For 6 crystals that contain silver, the extinction coefficient at 589 nm, density and extinction coefficient at 193 nm were calculated with r2SCAN in VASP, and the table gathers the results.

```
crystal             extinction coefficient at 589 nm  density (g/cm³)  extinction coefficient at 193 nm
Ca2Ag3AuSi2S8 (P2)                               0.1            4.396                               1.7
AlAgSe2 (I-42d)                                  0.1            4.947                               1.6
ScAg2SbS4 (P2/m)                                 1.8            5.215                               1.7
AlGaAg2Se4 (I-4)                                 0.2            5.279                               1.8
Ga8AgAu (C222)                                   5.9            7.756                               1.9
Ag3Au3Sn2 (Pmm2)                                 4.7           12.491                               1.6
```

Of all the crystals listed, Ag3Au3Sn2 has the highest density (12.491 g/cm³) and Ca2Ag3AuSi2S8 the lowest density (4.396 g/cm³). In most rows, density and extinction coefficient at 589 nm move together: a higher density usually comes with a higher extinction coefficient at 589 nm. One pair that goes against it is AlGaAg2Se4 and ScAg2SbS4. Although AlGaAg2Se4 has the higher density, 5.279 g/cm³ compared with 5.215 g/cm³, its extinction coefficient at 589 nm of 0.2 is lower than the 1.8 of ScAg2SbS4.

These results say nothing about whether each crystal can be made. Some of them have so far existed only on paper.